Here is what I got for 16 films with (11-20) faces. The table lists their ionisation energy, band gap and electron affinity, all calculated with HSE06 in VASP 6.6.1. The structures were relaxed beforehand with PBE, not with the method used for these values.

```
crystal	crystal structure	film	ionisation energy (eV)	band gap (eV)	electron affinity (eV)
MgCdS2(11-20)	P3m1	4.1 Å	7.1	3.93	3.22
ZnBe3Te2S2(11-20)	R3m	7.7 Å	6.0	3.01	3.01
ZnTe(11-20)	wurtzite	10.9 Å	5.8	2.69	3.14
GaInP2(11-20)	P3m1	4.0 Å	6.1	2.67	3.46
GaInS3(11-20)	R3c	12.9 Å	7.0	2.46	4.55
MgZrN2(11-20)	R-3m	9.7 Å	4.5	2.35	2.18
In2SbAs(11-20)	P3m1	4.5 Å	5.5	2.19	3.35
Pb3TeSeS(11-20)	P3m1	4.4 Å	5.3	2.18	3.09
GaInAsP(11-20)	R3m	8.3 Å	5.5	1.86	3.62
SiGe(11-20)	wurtzite	11.9 Å, H-capped	4.9	1.81	3.08
NaCrSe2(11-20)	–	8 Å, Na at the surface	5.1	1.09	4.00
CaMg2Bi2(11-20)	–	10 Å, Bi at the surface	4.4	1.08	3.31
GeTe(11-20)	R3m	4.2 Å	4.9	0.98	3.90
Ba2ScTaS6(11-20)	R-3	3.5 Å	5.9	0.97	4.95
CaGa2As2(11-20)	R-3m	8.1 Å	3.9	0.74	3.19
LuY2Ni3Sb3(11-20)	P3m1	9.0 Å	3.7	0.48	3.22
```

As a rough trend, the entries with a larger band gap also have a higher ionisation energy. It doesn't hold for every pair. For MgZrN2(11-20) I get a band gap of 2.35 eV and an ionisation energy of 4.5 eV, for Ba2ScTaS6(11-20) a band gap of 0.97 eV and an ionisation energy of 5.9 eV, so MgZrN2(11-20) has the larger band gap but its ionisation energy is lower. Taking only the 5 crystals that contain sulfur, the average ionisation energy is 6.3 eV. The remaining crystals average 4.9 eV.